Calculated minimum direct gap, volume per atom and maximum zone-centre phonon frequency without LO shift are tabulated for 8 crystals of two elements. Calculations were done with PBEsol in Quantum ESPRESSO. The mean atomic mass is given by the chemical formula alone and was not calculated.

```
crystal,minimum direct gap (eV),volume per atom (Å³),mean atomic mass (u),"max. phonon at Γ, no LO shift (cm⁻¹)"
SiO2 (Pa-3),4.4,7.365,20,806
MgC2 (C2/c),3.4,11.920,16,1901
BeF2 (P6_222),8.2,12.326,16,875
WO3 (P4/nmm),0.6,13.941,58,1041
Sn3N4 (I-43d),0.3,14.626,59,699
KO (P6_3/mmc),2.3,17.418,28,808
CdS2 (Pa-3),1.3,20.740,59,489
RbCl (CsCl type),5.0,29.257,60,101
```

The volume per atom ranges from 7.365 Å³ for SiO2 to 29.257 Å³ for RbCl. A tendency is seen: as the mean atomic mass rises, the volume per atom mostly rises with it. The trend is not followed by SiO2 and BeF2. The mean atomic mass of SiO2 is higher (20 u, against 16 u for BeF2), while the volume per atom of SiO2, at 7.365 Å³, is smaller than the 12.326 Å³ of BeF2.